This table covers 11 crystals of space group R-3m. It gives their density of states near the Fermi level and Fermi velocity, calculated with PW91. The program was FLEUR. The geometries come from an earlier relaxation with PBEsol. The mass column needs no calculation. The formula fixes it.

| crystal | DOS within 0.2 eV of the Fermi level (states/eV per atom) | mean atomic mass (u) | mean Fermi velocity (×10⁵ m/s) |
|---|---|---|---|
| NaCdO2 | 1.373 | 42 | 1.16 |
| Cu2PF | 0.320 | 44 | 5.80 |
| AlCu | 0.326 | 45 | 9.64 |
| Zr2SN | 0.387 | 57 | 5.66 |
| Co3Pd | 1.110 | 71 | 2.96 |
| CoRu | 1.358 | 80 | 4.12 |
| NiW | 1.081 | 121 | 4.33 |
| FePt | 0.744 | 125 | 4.55 |
| CuPt | 0.416 | 129 | 7.65 |
| Hg2TeSe | 0.572 | 152 | 6.45 |
| CdPt | 0.518 | 154 | 7.18 |

There is a negative tendency. Where the density of states near the Fermi level is higher, the Fermi velocity is mostly lower. Not every pair fits. For CuPt the density of states near the Fermi level is 0.416 states/eV per atom and the Fermi velocity is 7.65 ×10⁵ m/s. For Cu2PF they are 0.320 states/eV per atom and 5.80 ×10⁵ m/s. The Fermi velocity of CuPt is higher, although its density of states near the Fermi level is higher. Hg2TeSe is also an exception. Its density of states near the Fermi level is higher than that of Zr2SN, 0.572 states/eV per atom against 0.387 states/eV per atom. Yet its Fermi velocity is higher: 6.45 ×10⁵ m/s against 5.66 ×10⁵ m/s. Of the crystals listed, 3 contain copper. Mean Fermi velocity: 7.70 ×10⁵ m/s. Mean for the remainder: 4.55 ×10⁵ m/s. Cu2PF and AlCu have nearly the same density of states near the Fermi level: 0.320 states/eV per atom and 0.326 states/eV per atom. Their Fermi velocity differs clearly: 5.80 ×10⁵ m/s and 9.64 ×10⁵ m/s. AlCu has the highest Fermi velocity in the table, 9.64 ×10⁵ m/s. NaCdO2 has the lowest Fermi velocity, 1.16 ×10⁵ m/s.